### Computed densities of states near the Fermi level of crystals of space group P6_3/mmc

For 19 crystals of space group P6_3/mmc, I calculated the densities of states near the Fermi level with LDA in FLEUR, and the results are in the table below. For the geometries, I used structures relaxed with PBE. The average atomic mass column needs no calculation beyond the formula itself.

```
crystal  mean atomic mass (u)  DOS within 0.2 eV of the Fermi level (states/eV per atom)
Pd2Si                   80.31                                                      0.472
MnInPt                 121.61                                                      0.654
AlWN2                   59.71                                                      0.316
NbN                     53.46                                                      0.687
Ni2Si                   48.49                                                      0.578
TaMoN2                  76.23                                                      0.333
TiAs                    61.39                                                      0.472
GaRu3                   93.23                                                      1.487
Fe3Sn                   71.56                                                      0.748
CsInCl3                 70.82                                                      0.782
Al                      26.98                                                      0.408
GaIr3                  161.60                                                      1.023
WMoN2                   76.95                                                      0.361
Pd2Ge                   95.16                                                      0.600
Ta2GaC                 110.91                                                      0.403
TaGe                   126.79                                                      0.846
Pt2Si                  139.41                                                      0.397
TaC                     96.48                                                      0.453
InAu2                  169.59                                                      0.299
```

The mean atomic mass and the density of states near the Fermi level don't seem to be related in any clear way here. On average, the density of states near the Fermi level is 0.971 states/eV per atom for the 3 crystals that contain gallium and 0.525 states/eV per atom for the others.